Shortest interatomic distance, volume per atom and density for a set of elemental crystals

The values in the table below are the shortest interatomic distance, volume per atom and density of 16 elemental crystals, calculated with PBE using the unnamed code.

| crystal | shortest distance (Å) | volume per atom (Å³) | density (g/cm³) |
|---|---|---|---|
| Mn (diamond) | 2.14 | 15.2 | 6.01 |
| Tm (hcp) | 3.67 | 35.0 | 8.07 |
| Ni (Pm-3m) | 2.33 | 12.7 | 7.71 |
| C (diamond) | 1.55 | 5.7 | 3.50 |
| Ge (Pm-3n) | 2.71 | 19.9 | 6.05 |
| P (I4_132) | 2.16 | 28.6 | 1.81 |
| Zn (diamond) | 2.52 | 24.7 | 4.39 |
| Ag (diamond) | 2.69 | 30.1 | 5.95 |
| Y (hcp) | 3.55 | 32.9 | 4.49 |
| Hf (hcp) | 3.14 | 22.6 | 13.15 |
| Sb (diamond) | 3.02 | 42.6 | 4.74 |
| Cd (hcp) | 3.02 | 22.9 | 8.14 |
| Cu (diamond) | 2.32 | 19.2 | 5.51 |
| Ir (Pm-3m) | 2.57 | 17.0 | 18.80 |
| Cr (diamond) | 2.21 | 16.5 | 5.22 |
| Pt (diamond) | 2.50 | 24.1 | 13.45 |

The shortest interatomic distance ranges from 1.55 Å for C up to 3.67 Å for Tm. The volume per atom follows the shortest interatomic distance fairly well, in the sense that crystals whose shortest interatomic distance is larger mostly have a larger volume per atom too. Ir and P go against the trend. With a shortest interatomic distance of 2.57 Å, Ir lies above P at 2.16 Å, while its volume per atom is smaller, at 17.0 Å³ against 28.6 Å³.